## Mean nearest-neighbour distance, density of states near the Fermi level and work function of films with (111) faces

For 8 films with (111) faces, the table gives the mean nearest-neighbour distance, density of states near the Fermi level and work function as calculated with PBE in GPAW.

| crystal | crystal structure | film | mean nearest-neighbour distance (Å) | DOS within 0.2 eV of the Fermi level (states/eV per atom) | work function (eV) |
|---|---|---|---|---|---|
| Ag(111) | fcc | 14.4 Å | 2.9173 | 0.29 | 4.438 |
| Cu3Ir2(111) | – | 10 Å, Ir at the surface | 2.5587 | 0.79 | 5.764 |
| Ta(111) | bcc | 12.5 Å | 2.7545 | 1.33 | 3.801 |
| Al(111) | fcc | 21.0 Å | 2.8582 | 0.39 | 4.021 |
| Zr(111) | fcc | 12.9 Å | 3.1061 | 1.49 | 4.218 |
| ZnPt3(111) | Cu3Au type | 4.5 Å | 2.7269 | 1.15 | 5.298 |
| Au(111) | – | 7 Å, Au at the surface | 2.9022 | 0.33 | 5.287 |
| Pd(111) | fcc | 9.0 Å | 2.7811 | 2.34 | 5.233 |

The mean nearest-neighbour distance says little about the density of states near the Fermi level in this set of crystals. Of all entries, Pd(111) has the highest density of states near the Fermi level (2.34 states/eV per atom) and Ag(111) the lowest density of states near the Fermi level (0.29 states/eV per atom).